### Calculated formation energy, volume per atom and density of crystals of space group Pm

The table below lists the formation energy, volume per atom and density of 11 crystals of space group Pm, as calculated with PBEsol in VASP 6.6.1. Unlike the other columns, the mean atomic mass was not calculated but taken from the formula.

```
crystal	formation energy (eV/atom)	volume per atom (Å³)	density (g/cm³)	mean atomic mass (u)
Al4As3P	-0.461	22.3	3.389	45.46
Al4Ga4SbP7	-0.420	21.2	3.546	45.34
Al2GaIn3As4P2	-0.291	24.5	4.687	69.15
InFeH2Se4	-0.136	19.3	5.261	61.07
Ti3NbSi3Ge	-0.538	14.8	5.501	49.17
Ti2NbWO8	-2.716	10.9	6.361	41.71
Zr4As5P3	-0.974	17.7	6.494	69.37
ZrNb2Pb3O9	-2.245	13.6	8.494	69.51
Hf3Ti2MoN6	-1.703	10.5	10.739	67.60
HfPt7Si8	-0.689	15.3	12.007	110.55
HfPt4Si3	-0.764	16.0	13.506	130.38
```

By and large, formation energy and volume per atom rise together in this table, with a higher formation energy usually meaning a larger volume per atom. Compare Ti3NbSi3Ge with Zr4As5P3. The formation energy of Ti3NbSi3Ge is -0.538 eV/atom, that of Zr4As5P3 -0.974 eV/atom, and yet the volume per atom of Ti3NbSi3Ge (14.8 Å³) is smaller than that of Zr4As5P3 (17.7 Å³). The comparison of InFeH2Se4 with Al4As3P provides a further case. For InFeH2Se4 the formation energy is -0.136 eV/atom, which is higher than the -0.461 eV/atom found for Al4As3P, and yet the volume per atom of InFeH2Se4, at 19.3 Å³, is smaller than that of Al4As3P, at 22.3 Å³. The mean volume per atom is 22.7 Å³ for the 3 crystals that contain aluminium and 14.8 Å³ for the rest of the table. Of all the crystals listed, Al2GaIn3As4P2 has the largest volume per atom (24.5 Å³) and Hf3Ti2MoN6 the smallest (10.5 Å³).